The calculations used PBE as implemented in Quantum ESPRESSO. They were carried out for 12 crystals of space group Pmm2. The table gives the resulting maximum atomic spin moments. The column of mean atomic mass was not calculated. It is derived from each formula.

| crystal | mean atomic mass (u) | max. spin moment of an atom (μB) |
|---|---|---|
| Mn4TeSe3 | 73.0 | 4.021 |
| MnCoPd3Pt3 | 127.3 | 3.886 |
| MnFe2CoPt8 | 148.9 | 3.744 |
| NaLiMn2S4 | 33.5 | 3.675 |
| MnFe3CoPd3 | 75.1 | 3.639 |
| MnFe2Ni7Pd2 | 65.9 | 3.420 |
| FeNiCuPd | 71.1 | 3.198 |
| Fe2Ni2PdIr3 | 114.0 | 3.018 |
| Fe3Co5 | 57.8 | 2.628 |
| CrNi6Mo | 62.5 | 1.679 |
| Zr2HfVN4 | 58.5 | 1.228 |
| Ag2PtIr | 150.8 | 0.216 |

Mn4TeSe3 has the largest maximum atomic spin moment of the table, 4.021 μB. Ag2PtIr has the smallest, 0.216 μB. In this table, the maximum atomic spin moment does not follow the mean atomic mass in any clear way. Compare MnFe2CoPt8 with Ag2PtIr. Their mean atomic masses nearly match, 148.9 u against 150.8 u. Their maximum atomic spin moments, 3.744 μB and 0.216 μB, are clearly apart. The mean maximum atomic spin moment is 3.731 μB for the 6 crystals that contain manganese. For the rest it is 1.994 μB.